This table holds calculated values for 10 crystals that contain lithium. It gives their volume per atom, effective hole mass and effective electron mass. PBEsol in VASP 6.6.1 was used. The mean atomic mass comes from the formula, not from the calculations.

```
crystal,structure,volume per atom (Å³),mean atomic mass (u),hole mass (mₑ),electron mass (mₑ)
LiGa2AgTe4,I-4,29.511,95.58,0.25,0.1
LiAl2AgTe4,I-4,29.633,84.90,0.37,0.2
Li2SeS,P6_3mc,17.262,31.23,0.68,0.3
NaLi2Sb,P6_3mc,22.553,39.66,0.38,0.3
Na2LiBr2Cl,P3m1,22.615,41.36,1.00,0.3
Rb3LiO2,Pn-3m,22.265,49.22,2.93,0.4
Li8Te3O,Pm-3m,18.129,37.86,0.60,0.4
BaLiCuO2,P-4m2,15.783,47.96,1.51,0.5
Li2GeS3,Cmc2_1,20.069,30.45,0.65,0.7
LiAg7O4,R-3m,16.642,68.84,0.44,1.6
```

The volume per atom is largest for LiAl2AgTe4 (29.633 Å³) and smallest for BaLiCuO2 (15.783 Å³). Crystals with a larger effective electron mass mostly have a smaller volume per atom.

One exception is Rb3LiO2. It has a larger effective electron mass than Li2SeS (0.4 mₑ against 0.3 mₑ), but a larger volume per atom (22.265 Å³ against 17.262 Å³). Split the table into the 3 crystals that contain tellurium and the rest. The mean volume per atom is 25.758 Å³ for the first group and 19.598 Å³ for the second.